## Crystals of space group Pmm2 compared by minimum direct gaps

For 12 crystals of space group Pmm2, the table gives minimum direct gaps as calculated with SCAN in VASP 6.6.1. All structures come from an earlier relaxation with PBEsol, a different method. The mean atomic mass needs no calculation of the crystal, since the formula fixes it.

| crystal | mean atomic mass (u) | minimum direct gap (eV) |
|---|---|---|
| AlInSbP | 73.63 | 0.49 |
| HfTi2Pb3O9 | 69.32 | 2.63 |
| Ta2O5 | 63.13 | 3.06 |
| KCuAgI3 | 98.54 | 1.99 |
| Al5InAs4P2 | 50.95 | 1.67 |
| BaSrZr2O6 | 50.34 | 4.10 |
| ZrHf2TiO8 | 52.01 | 2.73 |
| AlGaInP3 | 50.74 | 1.60 |
| Sr2HfPbO6 | 65.69 | 1.69 |
| AlGaSbP | 62.36 | 0.60 |
| Zr2SiGeO8 | 34.26 | 2.21 |
| Sr2ZrPbO6 | 56.97 | 1.72 |

Across the table, the minimum direct gap and the mean atomic mass vary without a clear connection. The minimum direct gap is largest for BaSrZr2O6 (4.10 eV) and smallest for AlInSbP (0.49 eV). The 4 crystals that contain phosphorus have a mean minimum direct gap of 1.09 eV, the others one of 2.52 eV.